The table gives the formation energy, density and volume per atom of 9 crystals that contain rubidium, all of which I computed at the r2SCAN+D3(BJ) level using GPAW 26.7.0.

| crystal | formation energy (eV/atom) | density (g/cm³) | volume per atom (Å³) |
|---|---|---|---|
| CsRbH2 (R-3m) | −0.2899 | 3.17 | 28.863 |
| Rb2LiInCl6 (Fm-3m) | −1.9905 | 3.28 | 25.609 |
| RbMgF3 (cubic perovskite) | −3.5758 | 4.18 | 13.254 |
| Rb2CaH2Cl2 (P4/mmm) | −1.4974 | 2.41 | 27.892 |
| Rb2SnI4BrCl (I4mm) | −1.4108 | 4.33 | 38.922 |
| RbGeI3 (cubic perovskite) | −1.0715 | 4.39 | 40.789 |
| CsRbLiInCl6 (F-43m) | −2.0067 | 3.49 | 26.284 |
| RbBe2BO3F2 (R32) | −3.0220 | 3.05 | 12.103 |
| RbKCd2F6 (Fm-3m) | −2.6995 | 4.56 | 16.881 |

RbKCd2F6 shows the highest density in the table, 4.56 g/cm³, while Rb2CaH2Cl2 shows the lowest, 2.41 g/cm³. I find no clear relation between the volume per atom and the density in this set. Throughout, density is taken as the mean atomic mass (in u) divided by the volume per atom (in Å³), times 1.6605, which gives g/cm³.